# Minimum direct gap and ionisation energy in a set of films that contain aluminium

Below are the minimum direct gap and ionisation energy of 10 films that contain aluminium. All values were calculated with PBE in SIESTA. Before these calculations, the structures were relaxed with a different method, PBEsol.

| crystal | crystal structure | film | minimum direct gap (eV) | ionisation energy (eV) |
|---|---|---|---|---|
| Al2GaAsP2(11-20) | P3m1 | 3.9 Å | 2.2 | 5.570 |
| AlGa2As2N(100) | Imm2 | 3.7 Å | 0.5 | 4.747 |
| ScZnAlO4(11-20) | R3m | 6.4 Å | 3.3 | 6.052 |
| Al2In3P5(11-20) | R3m | 4.0 Å | 2.2 | 5.545 |
| AlIn4Sb2P3(010) | R3m | 8.6 Å | 1.2 | 4.867 |
| Al2O3(0001) | R-3c | 10.8 Å | 5.0 | 6.579 |
| InAlN2(11-20) | P3m1 | 5.0 Å | 0.8 | 4.989 |
| Al3SbAs2(11-20) | P3m1 | 8.3 Å | 1.2 | 4.970 |
| ScAl2InN4(110) | Imma | 10.8 Å | 1.6 | 4.215 |
| LaAlH6(11-20) | R-3m | 6.4 Å | 2.8 | 5.234 |

Al2O3(0001) has the highest ionisation energy in the table, 6.579 eV, and ScAl2InN4(110) has the lowest, 4.215 eV. The ionisation energy and the minimum direct gap tend to rise together: a higher ionisation energy usually goes with a larger minimum direct gap. InAlN2(11-20) goes against this tendency: its ionisation energy is higher than that of ScAl2InN4(110) (4.989 eV against 4.215 eV), yet its minimum direct gap is smaller (0.8 eV against 1.6 eV). Taking the 3 crystals that contain nitrogen separately, their mean ionisation energy is 4.650 eV, compared with 5.545 eV for the remaining crystals.